## Crystals that contain oxygen, calculated band gaps

Calculations with PBEsol in FLEUR gave the band gaps of 7 crystals that contain oxygen, which are listed here. The crystal structures had been relaxed beforehand with PBE. Unlike the other columns, the mean atomic mass follows directly from the formula.

\begin{tabular}{lrrr}
\hline
crystal & structure & mean atomic mass (u) & band gap (eV) \\
\hline
MnCdO2 & R-3m & 49.8 & 0.00 \\
LuGaO3 & P6\_3/mmc & 58.5 & 2.14 \\
ZrHfO4 & I-4m2 & 55.6 & 3.96 \\
HfO2 & Pca2\_1 & 70.2 & 4.29 \\
TiTaO4 & Cmmm & 48.8 & 0.00 \\
SnO2 & Pa-3 & 50.2 & 0.52 \\
RbBiO2 & C2/c & 81.6 & 2.10 \\
\hline
\end{tabular}

Where the mean atomic mass is higher, the band gap is usually larger as well. RbBiO2 and ZrHfO4 run against this tendency: RbBiO2 has the higher mean atomic mass (81.6 u against 55.6 u), yet its band gap is smaller (2.10 eV against 3.96 eV).